Calculations with PBEsol, run in the unnamed plane-wave code, supply the bulk modulus, density of states near the Fermi level, maximum zone-centre phonon frequency without LO shift and formation energy of the 6 crystals that contain antimony in the table.

| crystal | structure | bulk modulus (GPa) | DOS within 0.2 eV of the Fermi level (states/eV per atom) | max. phonon at Γ, no LO shift (cm⁻¹) | formation energy (eV/atom) |
|---|---|---|---|---|---|
| In2Au2SnSb | P-4m2 | 74.52 | 0.399 | 138.40 | -0.1500 |
| Cu3SbTe4 | I-42m | 57.61 | 0.378 | 187.02 | -0.0114 |
| Sc3Sb2S | P-3m1 | 81.17 | 0.349 | 287.21 | -1.2900 |
| InAu2Sb | P-6m2 | 95.52 | 0.334 | 162.89 | -0.1599 |
| Ga4Bi3Sb | I4mm | 45.36 | 0.276 | 160.43 | 0.0422 |
| AlIn3Sb3N | P3m1 | 51.08 | 0.198 | 500.00 | 0.1809 |

As a rule, the crystals with the higher bulk modulus show the lower formation energy. One exception involves InAu2Sb and Sc3Sb2S. Although InAu2Sb has the higher bulk modulus, with 95.52 GPa against 81.17 GPa, its formation energy of -0.1599 eV/atom is higher than that of Sc3Sb2S, -1.2900 eV/atom. Sc3Sb2S has the lowest formation energy of the set and AlIn3Sb3N the highest, with -1.2900 eV/atom and 0.1809 eV/atom.